### Calculated formation energy and density of states near the Fermi level for crystals of space group P-3m1

The table below lists the formation energy and density of states near the Fermi level of 13 crystals of space group P-3m1, calculated with PBEsol in GPAW. The mean atomic mass was not a result of the calculations. It followed from the chemical formula.

| crystal | formation energy (eV/atom) | DOS within 0.2 eV of the Fermi level (states/eV per atom) | mean atomic mass (u) |
|---|---|---|---|
| Hf2NbO6 | -3.1280 | 0.682 | 60.7 |
| LuSc2N3 | -2.0112 | 0.037 | 51.2 |
| ZrTi2N3 | -1.8848 | 0.356 | 38.2 |
| VCo2Si6 | -0.4062 | 0.392 | 37.5 |
| ZrCu2Sb2 | -0.2521 | 0.379 | 92.4 |
| Co2NiGe6 | -0.2384 | 0.315 | 68.0 |
| Al6Cu2Ru | -0.2121 | 0.384 | 43.3 |
| TaMoC2 | -0.1197 | 0.567 | 75.2 |
| CrPtTe2 | -0.0775 | 0.645 | 125.6 |
| In3Sb2As | -0.0175 | 0.548 | 110.5 |
| Co3Ni2 | 0.0023 | 1.112 | 58.8 |
| FeCo2 | 0.0531 | 1.089 | 57.9 |
| TiTa | 0.1603 | 1.431 | 114.4 |

Crystals with a higher density of states near the Fermi level generally had a higher formation energy as well. Against the tendency, Hf2NbO6 shows a higher density of states near the Fermi level than Co2NiGe6 (0.682 states/eV per atom vs. 0.315 states/eV per atom), while its formation energy is lower (-3.1280 eV/atom vs. -0.2384 eV/atom). Of all entries, TiTa had the highest density of states near the Fermi level (1.431 states/eV per atom) and LuSc2N3 the lowest (0.037 states/eV per atom).